Table of elastic constant C44, Young's modulus and elastic constant C11 for crystals of two elements

Calculations with HISS in the unnamed code gave the elastic constant C44, Young's modulus and elastic constant C11 of 11 crystals of two elements, which are collected in this table.

| crystal | C44 (GPa) | Young's modulus (GPa) | C11 (GPa) |
|---|---|---|---|
| NiGe2 (fluorite) | 43.12 | 106.1 | 173 |
| Al2Co (antifluorite) | 47.52 | 140.3 | 217 |
| TaPd (P4/nmm) | 134.73 | 257.4 | 317 |
| Au3N (ReO3 type) | 18.23 | 86.7 | 203 |
| ZnS (wurtzite) | 31.58 | 97.0 | 134 |
| In2Pd (antifluorite) | 28.65 | 75.0 | 125 |
| Ag3P (ReO3 type) | 0.94 | 33.1 | 119 |
| Y2C (R-3m) | 23.81 | 109.0 | 181 |
| ScCu (CsCl type) | 44.89 | 123.5 | 158 |
| NiMo3 (Pm-3n) | 82.58 | 310.9 | 552 |
| NbAu3 (P4/mmm) | 71.68 | 133.4 | 235 |

Crystals with a higher elastic constant C11 mostly had a higher Young's modulus as well. The tendency did not hold for Au3N and ScCu. Au3N had an elastic constant C11 of 203 GPa and a Young's modulus of 86.7 GPa, while ScCu had 158 GPa and 123.5 GPa, so the higher elastic constant C11 came with the lower Young's modulus. The highest elastic constant C11 in the table, 552 GPa, was found for NiMo3. The lowest, 119 GPa, was found for Ag3P.